Data brief: shear modulus, minimum optical phonon frequency and mean nearest-neighbour distance of crystals of space group R3 that contain oxygen

The table lists the shear modulus, minimum optical phonon frequency and mean nearest-neighbour distance of 10 crystals of space group R3 that contain oxygen, calculated with SevenNet-l3i5 in SevenNet.

```
crystal     shear modulus (GPa)  min. optical phonon at Γ (cm⁻¹)  mean nearest-neighbour distance (Å)
ZrZn2GeO6                 75.57                            65.84                                1.964
SiGeSn2O6                 17.96                           104.28                                1.888
Fe2BiSbO6                 38.80                            90.96                                2.019
KNaNb2O6                  22.28                            23.93                                2.064
TiMn2SnO6                 48.21                           131.40                                2.017
ScHfTiCuO6                50.39                            74.94                                1.991
LuAlGa2O6                 74.66                           132.20                                1.955
ScIn3O6                   61.15                           125.88                                2.128
GdGa3O6                   58.55                           124.19                                1.991
ZrTiMn2O6                 49.65                           137.48                                2.011
```

In this set, the shear modulus did not follow the minimum optical phonon frequency in any clear way. The shear modulus was highest for ZrZn2GeO6, with 75.57 GPa, and lowest for SiGeSn2O6, with 17.96 GPa.